Calculated minimum direct gaps for crystals that contain aluminium

This table collects calculated minimum direct gaps for 9 crystals that contain aluminium. The method throughout is PBE0@PBE, and the program is GPAW 26.7.0. The crystal structures were relaxed beforehand with LDA, a different method from the one used for the values here. The mean atomic mass is not a result of the calculations. It follows directly from the chemical formula.

| crystal | mean atomic mass (u) | minimum direct gap (eV) |
|---|---|---|
| Al2CdTe4 (I-4) | 96.68 | 3.23 |
| AlGa3Sb4 (Amm2) | 90.40 | 1.66 |
| Al2InBAs4 (Pm) | 59.91 | 1.85 |
| InAlN2 (P-6m2) | 42.45 | 3.23 |
| NaAlSeS (R3m) | 40.25 | 4.18 |
| Sr2NbAlO6 (P4/mmm) | 39.11 | 3.78 |
| Al4AsP3 (Amm2) | 34.47 | 2.75 |
| Al2O3 (R-3c) | 20.39 | 8.99 |
| AlPO4 (P3_121) | 20.33 | 8.69 |

Broadly, the minimum direct gap moves against the mean atomic mass: a higher mean atomic mass mostly goes with a smaller minimum direct gap. Al2CdTe4 and Al2InBAs4 show an exception. The mean atomic mass is higher for Al2CdTe4 (96.68 u, against 59.91 u for Al2InBAs4), yet the minimum direct gap of Al2CdTe4 is larger: 3.23 eV against 1.85 eV.